The table below lists the net spin moment per atom and degree of spin polarisation near the Fermi level of 15 crystals that contain iron, all calculated with PBEsol in GPAW. These results say nothing about whether all of the crystals can be made. A number of them exist only on paper.

```
crystal             net moment per atom (μB)  degree of spin polarisation (%)
Mn2FeNi (P4/mmm)                       1.824                             25.3
Fe3CoNiPt (Pm)                         1.757                             42.8
Fe3Ni2 (Immm)                          1.744                             32.2
Fe2NiPd (P4/mmm)                       1.623                             45.9
Fe3Ni2Pt (P3m1)                        1.619                             56.3
FeCo2Pd (I4/mmm)                       1.602                             68.4
Fe4N (Pm-3m)                           1.582                             34.7
MnFe3NiPt (Pm)                         1.468                             16.4
MnFe2Ni3 (P2/m)                        1.419                             23.8
FeCoNiPt (P4/mmm)                      1.384                             58.8
MnFeCo6 (P4/mmm)                       1.196                              2.4
SrZrFe4Ge4 (C2/m)                      0.701                              4.0
Ba2FeWO6 (Fm-3m)                       0.400                            100.0
GaIn2FeTe6 (P-6m2)                     0.272                             23.7
FeAgPd2O4 (C2/m)                       0.226                             25.6
```

If the crystals are sorted by degree of spin polarisation near the Fermi level, their net spin moment per atom shows no clear pattern. Averaged over the 4 crystals that contain manganese, the degree of spin polarisation near the Fermi level is 17.0 %. For the remaining crystals the mean is 44.8 %. Although the degree of spin polarisation near the Fermi level is almost equal for MnFe2Ni3 (23.8 %) and GaIn2FeTe6 (23.7 %), the net spin moment per atom differs markedly, 1.419 μB against 0.272 μB. Of the crystals listed, Ba2FeWO6 has the highest degree of spin polarisation near the Fermi level, 100.0 %, and MnFeCo6 the lowest, 2.4 %.